Computed density and shear modulus for crystals of four elements

We computed the density and shear modulus of 16 crystals of four elements at the SevenNet-0 level in SevenNet 0.13.0, and the table gathers the values.

| crystal | structure | density (g/cm³) | shear modulus (GPa) |
|---|---|---|---|
| Hf3Co2RuB3 | Amm2 | 11.85 | 66.1 |
| Hf2VRu3Si3 | Amm2 | 9.73 | 45.9 |
| Bi4PBrO4 | C2/m | 8.84 | 29.5 |
| LaLuTa2O8 | C2 | 8.53 | 56.6 |
| Sr2ZrIrO6 | P4/mmm | 6.66 | 62.0 |
| TaV2MoO8 | Cmmm | 6.19 | 51.7 |
| Na2Ag2TeSe | P4mm | 5.32 | 9.9 |
| VMnAlB2 | Amm2 | 5.31 | 58.2 |
| TiAl2Co2Ni | P-4m2 | 5.09 | 37.6 |
| GaInAsP | Pmn2_1 | 4.86 | 23.7 |
| BaTiSO2 | Pm | 4.52 | 27.9 |
| Li2VGaO4 | P2/m | 4.38 | 42.7 |
| Mg2CdCu3P4 | P-42m | 4.36 | 25.7 |
| AlGa2As2P | Pm | 4.24 | 30.8 |
| NaMn2HO5 | Cm | 3.39 | 18.1 |
| CsNaBeF4 | P6_3 | 3.06 | 9.6 |

- Hf3Co2RuB3 has the highest shear modulus in the table, at 66.1 GPa, and CsNaBeF4 has the lowest shear modulus, at 9.6 GPa.
- The shear modulus and the density largely go together in this set: a higher shear modulus usually comes with a higher density.
- Compare AlGa2As2P and Na2Ag2TeSe. AlGa2As2P has the higher shear modulus, 30.8 GPa against 9.9 GPa, yet the density of AlGa2As2P, at 4.24 g/cm³, is lower than the 5.32 g/cm³ of Na2Ag2TeSe.
- The tendency also fails for VMnAlB2 compared with Bi4PBrO4. The shear modulus of VMnAlB2 is higher (58.2 GPa against 29.5 GPa), and yet its density is lower than that of Bi4PBrO4 (5.31 g/cm³ against 8.84 g/cm³).